Crystals that contain nickel: calculated elastic constant C33 and volume per atom

The elastic constant C33 and volume per atom in this table belong to 11 crystals that contain nickel and result from calculations with PET-OMat-S in UPET. The column with the mean atomic mass follows from the formula and does not depend on the calculations.

| crystal | C33 (GPa) | mean atomic mass (u) | volume per atom (Å³) |
|---|---|---|---|
| Zn2NiHg (P4/mmm) | 64.19 | 97.5 | 15.94 |
| LaNi2SiSn (I4mm) | 120.66 | 80.6 | 18.64 |
| NiAuSn2 (P3m1) | 148.45 | 123.3 | 20.24 |
| TaAl2Ni (I-4m2) | 202.01 | 73.4 | 14.74 |
| GaNi6Si2 (P-62m) | 209.06 | 53.1 | 11.30 |
| NiAg (R-3m) | 226.74 | 83.3 | 14.21 |
| La2Zn2CoNi7 (P-6m2) | 239.17 | 73.2 | 14.84 |
| Fe2CoNi5 (P4/mmm) | 262.79 | 58.0 | 10.99 |
| Fe2Ni3O5 (R-3m) | 266.56 | 36.8 | 9.88 |
| NiCu3Pt2 (P-3m1) | 292.44 | 106.6 | 13.15 |
| Ni2PdPt (R-3m) | 341.94 | 104.7 | 13.37 |

Ni2PdPt has the highest elastic constant C33 in the table, 341.94 GPa, and Zn2NiHg has the lowest, 64.19 GPa. Sort the table by elastic constant C33, and the volume per atom mostly decreases along it. Ni2PdPt does not fit this tendency: its elastic constant C33 is higher than that of Fe2CoNi5 (341.94 GPa against 262.79 GPa), yet its volume per atom is larger, 13.37 Å³ against 10.99 Å³.